In this table you will find 6 crystals of three elements. I computed their minimum direct gap and effective electron mass with PBE+D3, running GPAW 26.7.0. Before these calculations, the structures had been relaxed with another method, namely r2SCAN+D3(BJ). The mean atomic mass is taken from the formula, so it is not a calculated result like the rest of the table.

```
crystal          mean atomic mass (u)  minimum direct gap (eV)  electron mass (mₑ)
BiSbTe3 (P2/m)                 142.71                      0.3                0.10
Ga4TeSe3 (Cm)                   80.43                      0.7                0.12
Ga7InSe8 (P3m1)                 77.17                      0.8                0.12
ZnSn2O3 (Cmm2)                  58.47                      1.4                0.49
ZnSnO2 (P4mm)                   54.02                      1.9                0.31
B2PN (P-6m2)                    16.65                      0.4                0.10
```

Where the minimum direct gap is larger, the effective electron mass is mostly larger as well. Compare ZnSnO2 and ZnSn2O3. The minimum direct gap is 1.9 eV for ZnSnO2 and 1.4 eV for ZnSn2O3, the effective electron mass 0.31 mₑ and 0.49 mₑ. Here the crystal with the larger minimum direct gap has the smaller effective electron mass, contrary to the trend. At one end of the range in minimum direct gap stands ZnSnO2 with 1.9 eV, at the other BiSbTe3 with 0.3 eV.